Calculations with LDA in VASP 6.6.1 were carried out for 12 nitrogen vacancies. The resulting maximum atomic spin moment and gap between filled and empty levels are summarized in the table.

```
crystal    crystal structure                                                                defect  max. spin moment of an atom (μB)  gap between filled and empty levels (eV)
Si3Ge3N8                  R3                   N vacancy (next to 1 Ge and 2 Si), cell of 27 atoms                              0.17                                     0.000
Si3N4                 P6_3/m                             N vacancy (site 1 of 2), cell of 27 atoms                              0.10                                     0.000
Si5GeN8                  I-4                   N vacancy (next to 1 Ge and 2 Si), cell of 27 atoms                              0.14                                     0.000
Si2GeN4                   Pm                             N vacancy (site 2 of 8), cell of 27 atoms                              0.16                                     0.000
MgGeN2                Pna2_1                             N vacancy (site 1 of 2), cell of 31 atoms                              0.16                                     0.020
AlBN2                  P-4m2  N vacancy, −1.2% biaxial strain in the (001) plane, cell of 63 atoms                              0.12                                     0.040
Ge4SN4O                   Cm                             N vacancy (site 2 of 2), cell of 29 atoms                              0.17                                     0.051
Si9Ge3N16                 P1                            N vacancy (site 7 of 16), cell of 27 atoms                              0.23                                     0.084
Mg2SiGeN4                 Pc                             N vacancy (site 4 of 4), cell of 31 atoms                              0.14                                     0.095
SiGeN2O                   Cm                   N vacancy (next to 2 Ge and 1 Si), cell of 29 atoms                              0.18                                     0.135
TiSiN2O                 P2_1                   N vacancy (next to 1 Si and 2 Ti), cell of 29 atoms                              0.39                                     0.216
InB2N3                     –                                    N vacancy, sheet, cell of 23 atoms                              0.29                                     0.476
```

The largest maximum atomic spin moment in the table is found for the N vacancy in TiSiN2O (0.39 μB), and the smallest maximum atomic spin moment for the N vacancy in Si3N4 (0.10 μB). In most cases, the maximum atomic spin moment is larger where the gap between filled and empty levels is larger.

The tendency does not hold for the N vacancy in Mg2SiGeN4 and the N vacancy in Si3Ge3N8. With a gap between filled and empty levels of 0.095 eV, the N vacancy in Mg2SiGeN4 exceeds the N vacancy in Si3Ge3N8 (0.000 eV), but its maximum atomic spin moment, 0.14 μB, is smaller than that of the N vacancy in Si3Ge3N8, 0.17 μB. For the remaining crystals the mean maximum atomic spin moment is 0.17 μB, whereas for the 3 crystals that contain oxygen it is 0.25 μB.